Single layers: calculated electron affinity, band gap and ionisation energy

Calculations with PBE in Quantum ESPRESSO give the electron affinity, band gap and ionisation energy listed below for 9 single layers.

```
crystal    electron affinity (eV)  band gap (eV)  ionisation energy (eV)
SnPbI4                       3.96            2.1                     6.1
LiCuBr2                      3.14            2.3                     5.5
SnBiSbTe4                    4.35            0.7                     5.0
Zr2TeSeS2                    5.38            0.2                     5.6
SrCdBr4                      4.18            3.2                     7.3
BrO3                         7.20            0.9                     8.1
GeSnSe2S2                    5.67            0.4                     6.1
Ge4Te3S                      3.43            0.9                     4.3
MgBeCl4                      2.08            5.9                     8.0
```

The electron affinity broadly runs against the band gap: where the band gap is larger, the electron affinity is mostly smaller. The tendency does not hold for every pair. For SrCdBr4, the band gap is larger than for Ge4Te3S (3.2 eV and 0.9 eV), but the electron affinity is larger (4.18 eV and 3.43 eV). For the 3 crystals that contain sulfur, the band gap averages 0.5 eV. The other crystals average 2.5 eV.